### Calculated values of effective hole mass and band gap for crystals with the rock-salt structure

The table lists 15 crystals with the rock-salt structure together with their effective hole mass and band gap, calculated with r2SCAN in Quantum ESPRESSO 7.5. The crystal structures had previously been relaxed with PBEsol. Unlike the other columns, the mean atomic mass is obtained from the formula and not from calculation.

| crystal | hole mass (mₑ) | band gap (eV) | mean atomic mass (u) |
|---|---|---|---|
| LiCl | 1.15 | 7.39 | 21.20 |
| CsF | 1.87 | 6.18 | 75.95 |
| NaCl | 1.32 | 5.94 | 29.22 |
| KCl | 1.68 | 5.82 | 37.27 |
| MgO | 0.88 | 5.49 | 20.15 |
| LiI | 0.83 | 5.31 | 66.92 |
| NaBr | 1.01 | 4.94 | 51.45 |
| RbBr | 1.41 | 4.85 | 82.69 |
| CsI | 1.27 | 4.56 | 129.91 |
| NaI | 0.83 | 4.53 | 74.95 |
| RbI | 1.18 | 4.49 | 106.18 |
| SrO | 0.88 | 3.82 | 51.81 |
| MgS | 0.52 | 3.55 | 28.18 |
| SrS | 0.54 | 2.89 | 59.84 |
| CaS | 0.51 | 2.81 | 36.07 |

A larger effective hole mass goes, as a rule, with a larger band gap. An exception is RbI compared with LiI. Although RbI has the larger effective hole mass, 1.18 mₑ against 0.83 mₑ, its band gap of 4.49 eV is smaller than the 5.31 eV of LiI. With respect to the effective hole mass, the extremes are CsF at 1.87 mₑ and CaS at 0.51 mₑ.